Calculated values of volume per atom and density for crystals that contain hafnium

The table lists the volume per atom and density of 12 crystals that contain hafnium, calculated with PBEsol in VASP.

```
crystal,structure,volume per atom (Å³),density (g/cm³)
HfAlTlAs2,P-4m2,26.06,7.1
Zr2HfTiSe8,Amm2,25.65,5.6
ZrHf2TiSe8,I-42m,22.86,6.8
Hf3As2,C2/m,18.96,12.0
Hf4Al6CuAu,C2/m,16.61,9.5
HfNb3Si4,Pmmm,15.79,7.5
HfTi2MoSi4,Pmm2,15.11,6.6
ZrHfTiMoO8,P2,12.97,5.8
Zr3Hf2CN4,R-3m,11.80,9.8
ZrHf3CN3,Pm,11.69,12.1
HfTiCN,Cm,10.75,9.7
HfSi4GeN8,P1,10.61,5.3
```

The density was highest for ZrHf3CN3 (12.1 g/cm³) and lowest for HfSi4GeN8 (5.3 g/cm³). The data gave no indication that the density and the volume per atom were related. The density was obtained as the mean atomic mass divided by the volume per atom. With the mass in u and the volume in Å³, the quotient was multiplied by 1.6605 to give g/cm³. Grouping the crystals showed that the 3 that contain carbon had an average density of 10.5 g/cm³, while the remaining ones had an average of 7.4 g/cm³. With 12.0 g/cm³ and 12.1 g/cm³, Hf3As2 and ZrHf3CN3 hardly differed in density. Their volume per atom, however, was 18.96 Å³ and 11.69 Å³.